**Computed band gaps across crystals that contain magnesium**

For 18 crystals that contain magnesium, the band gaps were calculated with LDA, using the unnamed plane-wave code, and the results are collected in the table. Unlike the other columns, the mean atomic mass needs no calculation. It is fixed by the chemical formula. With LDA, calculated band gaps tend to come out smaller than the measured values.

\begin{tabular}{lrrr}
\hline
crystal & structure & mean atomic mass (u) & band gap (eV) \\
\hline
MgTe & NiAs type & 75.95 & 0.77 \\
MgTe & rock salt & 75.95 & 0.39 \\
Mg2Sn & Fm-3m & 55.77 & 0.00 \\
MgSe & WC type & 51.64 & 0.00 \\
MgSe & rock salt & 51.64 & 1.72 \\
Mg3Te & I4/mmm & 50.13 & 0.00 \\
MgIn2O4 & Imma & 45.42 & 1.51 \\
Mg2Ge & antifluorite & 40.41 & 0.10 \\
CaMg & P4/mmm & 32.19 & 0.00 \\
MgGeN2 & Pna2\_1 & 31.24 & 3.00 \\
Mg2NbN3 & Cmcm & 30.59 & 1.61 \\
MgS & P6\_3mc & 28.18 & 3.35 \\
MgS & CsCl type & 28.18 & 0.00 \\
MgS & wurtzite & 28.18 & 3.35 \\
MgAl2O4 & spinel & 20.32 & 5.52 \\
MgO & R-3m & 20.15 & 4.37 \\
MgO & wurtzite & 20.15 & 3.54 \\
MgO & P-1 & 20.15 & 3.08 \\
\hline
\end{tabular}

Crystals with a higher mean atomic mass tend to have a smaller band gap. The tendency does not hold for MgSe (rock salt) compared with MgS (CsCl type). With 51.64 u its mean atomic mass is higher than the 28.18 u of MgS (CsCl type), while its band gap of 1.72 eV is larger than 0.00 eV. A further exception is MgTe (NiAs type): its mean atomic mass of 75.95 u is higher than that of CaMg (32.19 u), yet its band gap of 0.77 eV is larger than that of CaMg, which is 0.00 eV.